For each of 14 point defects in crystals that contain antimony, the table gives the distance to the site's neighbours and change in volume per atom as calculated with PET-OMat-S in UPET 0.3.1.

| crystal | crystal structure | defect | mean distance to neighbours (Å) | change in volume (%) |
|---|---|---|---|---|
| GaInSbN | P3m1 | 25% Sn | 2.16 | 4.24 |
| B2SbAs | P-4m2 | Se-doped, cell of 32 atoms | 2.20 | 0.47 |
| MnNiSb | half-Heusler | 12.5% Ge | 2.49 | −2.12 |
| Al2SbAs | P-4m2 | Ge-doped, cell of 32 atoms | 2.49 | 0.42 |
| Ga6In2Sb3As5 | P3m1 | S-doped, cell of 48 atoms | 2.58 | 0.29 |
| In5SbP4 | I-4m2 | 20% Mg | 2.58 | −0.90 |
| Ga5Sb2AsP2 | R3m | 20% Zn | 2.59 | −1.80 |
| Al2Ga3Sb4As | Imm2 | 12.5% Se | 2.62 | −1.40 |
| AlSb | Cmc2_1 | Si-doped, +1.2% biaxial strain in the (11-20) plane, cell of 32 atoms | 2.67 | −0.16 |
| GaInSb2 | R3m | Zn-doped, cell of 28 atoms | 2.70 | −0.59 |
| Al5BiSb4 | I-4m2 | Te-doped, cell of 50 atoms | 2.79 | −0.22 |
| AlInSbAs | Pm | Sn-doped, cell of 32 atoms | 2.79 | 1.86 |
| AlGaIn2Sb4 | P-4m2 | 25% Sn | 2.83 | 0.41 |
| TiSb2 | I4/mcm | Mg-doped, cell of 24 atoms | 3.03 | 1.98 |

Of all the entries, Mg-doped TiSb2 has the largest distance to the site's neighbours, at 3.03 Å. The smallest distance to the site's neighbours, 2.16 Å, is found for GaInSbN with 25% Sn. In this table the distance to the site's neighbours and the change in volume per atom show no clear relation.